**How crystals of the Cu3Au type compare: density and lattice parameter a**

VASP was used to compute the density and lattice parameter a of 14 crystals of the Cu3Au type with PBEsol+D3(BJ). The table collects the results. No calculation went into the mean atomic mass. The formula determines it.

<table>
<tr><th>crystal</th><th>mean atomic mass (u)</th><th>density (g/cm³)</th><th>a (Å)</th></tr>
<tr><td>BaPb3</td><td>190</td><td>10.45</td><td>4.94</td></tr>
<tr><td>Hf3Au</td><td>183</td><td>16.03</td><td>4.23</td></tr>
<tr><td>YPt3</td><td>169</td><td>17.30</td><td>4.02</td></tr>
<tr><td>In3Bi</td><td>138</td><td>8.76</td><td>4.72</td></tr>
<tr><td>Cd3Ir</td><td>132</td><td>13.00</td><td>4.07</td></tr>
<tr><td>Rh3Ir</td><td>125</td><td>15.61</td><td>3.76</td></tr>
<tr><td>HfRu3</td><td>120</td><td>13.85</td><td>3.87</td></tr>
<tr><td>InSb3</td><td>120</td><td>7.93</td><td>4.65</td></tr>
<tr><td>In3As</td><td>105</td><td>7.62</td><td>4.51</td></tr>
<tr><td>GaAg3</td><td>98</td><td>10.44</td><td>3.97</td></tr>
<tr><td>ScRu3</td><td>87</td><td>10.19</td><td>3.84</td></tr>
<tr><td>CdCu3</td><td>76</td><td>9.93</td><td>3.70</td></tr>
<tr><td>AlNi3</td><td>51</td><td>7.98</td><td>3.48</td></tr>
<tr><td>ScAl3</td><td>31</td><td>3.22</td><td>4.02</td></tr>
</table>

YPt3 has the highest density in the table, at 17.30 g/cm³. ScAl3 has the lowest, at 3.22 g/cm³. The mean atomic mass and the density tend to rise together. Where the mean atomic mass is higher, the density is usually higher too. In3Bi and HfRu3 go against the trend. The mean atomic mass is 138 u for In3Bi and 120 u for HfRu3. But the density is 8.76 g/cm³ for In3Bi and 13.85 g/cm³ for HfRu3, so it is lower for In3Bi. The atoms of In3Bi are heavier than those of HfRu3. Yet In3Bi is the less dense of the two. The reason is space. Each atom of In3Bi takes up 26.2 Å³, against 14.4 Å³ in HfRu3.